# Table of lattice parameter a, density and band gap: crystals of space group P3m1 that contain nitrogen

The table lists the lattice parameter a, density and band gap of 8 crystals of space group P3m1 that contain nitrogen, calculated with AM05 in VASP. Some of these crystals exist only on paper, and calculations like these do not show which of them can be made.

| crystal | a (Å) | density (g/cm³) | band gap (eV) |
|---|---|---|---|
| Al4GaBN6 | 3.041 | 3.82 | 3.589 |
| Sc2AlN3 | 3.309 | 3.38 | 2.614 |
| AlGa2N3 | 3.151 | 5.22 | 2.393 |
| GaBPN | 3.178 | 4.46 | 0.483 |
| NbAlCN | 3.219 | 4.90 | 0.000 |
| Al2PN | 3.461 | 2.75 | 0.000 |
| ZrHfN2 | 3.138 | 10.72 | 0.000 |
| AlWN2 | 2.969 | 9.01 | 0.000 |

At the extremes of lattice parameter a stand Al2PN with 3.461 Å and AlWN2 with 2.969 Å. In most pairs of crystals, the one with the higher density has the smaller lattice parameter a. AlGa2N3 goes against this: its density is higher than that of Al4GaBN6 (5.22 g/cm³ against 3.82 g/cm³), yet its lattice parameter a is larger (3.151 Å against 3.041 Å).